Using GPAW with LDA, volume per atom and density were calculated for 15 crystals that contain ruthenium. The table gives the results.

```
crystal,structure,volume per atom (Å³),density (g/cm³)
Ru2SiGe,P2_1,13.3,9.49
Al3Ni2Ru,P-3m1,12.0,6.92
RuP4,P2_1/c,15.0,4.99
Al2RuOs,P4/mmm,13.0,10.99
LaYRu6B4,P6/mmm,12.8,9.49
ZrRuSb,half-Heusler,20.0,8.68
Ga2Ru,Fddd,13.6,9.80
TiTaCo5Ru,Pmm2,11.5,11.31
TaGaRu2,Heusler,14.1,13.36
RuMoSi3Ge,P4mm,13.3,7.37
NiRuSiGe,Pmn2_1,13.0,8.33
RuSi,CsCl type,12.2,8.82
Ni2PtRuSi4,Pm,12.8,8.52
TiPdRuSi6,P3m1,15.2,5.14
RuGe,P2_13,13.8,10.45
```

The volume per atom ranges from 11.5 Å³ for TiTaCo5Ru to 20.0 Å³ for ZrRuSb. The density and the volume per atom do not follow each other in any clear way here. Density is the mean atomic mass divided by the volume per atom. With mass in u and volume in Å³, multiplying by 1.6605 gives g/cm³. For ZrRuSb the density is 8.68 g/cm³ and for RuSi it is 8.82 g/cm³, nearly equal. The volume per atom, however, is 20.0 Å³ for ZrRuSb and 12.2 Å³ for RuSi.